Using CP2K 2026.2 at the rev-vdW-DF2 level, we obtain the band gaps of 14 crystals that contain fluorine, listed in the table. A relaxation with PBE precedes these calculations and fixes the structures. The formula fixes the mean atomic mass, so this column is not a calculated result.

| crystal | structure | mean atomic mass (u) | band gap (eV) |
|---|---|---|---|
| Na3HF2 | C2/m | 18.00 | 4.183 |
| Li6BrF5 | P2/m | 18.04 | 3.038 |
| K2AgF4 | Cmmm | 37.44 | 0.000 |
| K2AgF4 | C2/m | 37.44 | 0.000 |
| BaLiF3 | cubic perovskite | 40.25 | 6.640 |
| SrF2 | fluorite | 41.87 | 6.525 |
| ScTaN2F2 | P-4m2 | 48.65 | 2.430 |
| BaCuF3 | cubic perovskite | 51.57 | 0.000 |
| YTaN2F2 | P-4m2 | 55.98 | 1.929 |
| TaInN2F2 | P-4m2 | 60.30 | 1.167 |
| BaAgF3 | cubic perovskite | 60.44 | 0.241 |
| BaInF3 | cubic perovskite | 61.83 | 0.000 |
| BaClF | P4/nmm | 63.93 | 5.347 |
| LuTaN2F2 | P-4m2 | 70.32 | 2.192 |

For the 3 crystals that contain silver, the mean band gap is 0.080 eV, compared with 3.041 eV for the rest. For these crystals, knowing the mean atomic mass tells us little about the band gap.